**Crystals of two elements compared by density and mean nearest-neighbour distance**

The density and mean nearest-neighbour distance listed here for 12 crystals of two elements are calculated values (CHGNet 0.3.0, the chgnet package). The mean atomic mass is not a calculated result but follows from the formula.

| crystal | structure | mean atomic mass (u) | density (g/cm³) | mean nearest-neighbour distance (Å) |
|---|---|---|---|---|
| Si4Ge | R3m | 37.0 | 2.9 | 2.38 |
| CaPb3 | Cu3Au type | 165.4 | 8.9 | 3.52 |
| IrSi | P2_13 | 110.2 | 13.5 | 2.47 |
| TaPt3 | Pmmn | 191.5 | 19.9 | 2.78 |
| Cu2O | Pn-3m | 47.7 | 6.1 | 1.85 |
| Mg3Cd | P6_3/mmc | 46.3 | 3.5 | 3.13 |
| MgSi2 | R-3m | 26.8 | 2.3 | 2.55 |
| PtGe2 | Pnnm | 113.4 | 10.3 | 2.51 |
| YFe3 | R-3m | 64.1 | 6.9 | 2.59 |
| AgF | rock salt | 63.4 | 6.5 | 2.53 |
| CuRh | WC type | 83.2 | 10.4 | 2.63 |
| ZnTe | R3m | 96.5 | 5.4 | 2.68 |

No crystal in the table exceeds TaPt3 in density (19.9 g/cm³), and none falls below MgSi2 (2.3 g/cm³). Sorting by mean atomic mass roughly sorts by density as well, with higher densities mostly among crystals of higher mean atomic mass. Not every pair fits. Although the mean atomic mass of CaPb3 is higher than that of IrSi (165.4 u, 110.2 u), its density, 8.9 g/cm³, is lower than the 13.5 g/cm³ of IrSi. Density is mean atomic mass divided by volume per atom. For CaPb3 the heavier atoms are outweighed by a larger volume, 30.888 Å³ compared with 13.581 Å³ for IrSi, so CaPb3 is less dense.